This table holds calculated shear modulus, bulk modulus and minimum optical phonon frequency for 10 crystals of three elements. The method was MACE-MPA-0, and the program was MACE.

\begin{tabular}{lrrr}
\hline
crystal & shear modulus (GPa) & bulk modulus (GPa) & min. optical phonon at Γ (cm⁻¹) \\
\hline
Ta4Al11Pt (C222) & 99.40 & 173 & 56.7 \\
Co8Si7Ge (Cm) & 82.93 & 177 & 59.4 \\
MnSnBi (Fmmm) & 32.10 & 52 & 63.4 \\
CoRuSn4 (P4/mmm) & 29.94 & 94 & 63.5 \\
FeCoSn2 (P6/mmm) & 63.96 & 122 & 63.8 \\
CoPdPt (P3m1) & 79.63 & 207 & 72.9 \\
FeNi2Pt (Imma) & 101.97 & 217 & 74.9 \\
Co2CuPt (Cm) & 81.68 & 192 & 101.3 \\
Sc3TlN (Pm-3m) & 78.11 & 101 & 107.9 \\
ZnCo2Sn (P4/mmm) & 60.88 & 149 & 131.2 \\
\hline
\end{tabular}

The highest shear modulus is that of FeNi2Pt, at 101.97 GPa, and the lowest is that of CoRuSn4, at 29.94 GPa. A higher bulk modulus tends to go with a higher shear modulus, though not without exceptions.

CoPdPt and Ta4Al11Pt go against this tendency. The bulk modulus of CoPdPt is 207 GPa and that of Ta4Al11Pt is 173 GPa, but the shear modulus of CoPdPt, 79.63 GPa, is lower than that of Ta4Al11Pt, 99.40 GPa. Shear modulus values of 60.88 GPa for ZnCo2Sn and 78.11 GPa for Sc3TlN give another exception: the shear modulus of ZnCo2Sn is lower, although its bulk modulus is higher (149 GPa against 101 GPa). Split by whether they contain tin, the crystals give mean shear moduli of 46.72 GPa for the 4 that do and 87.29 GPa for the others.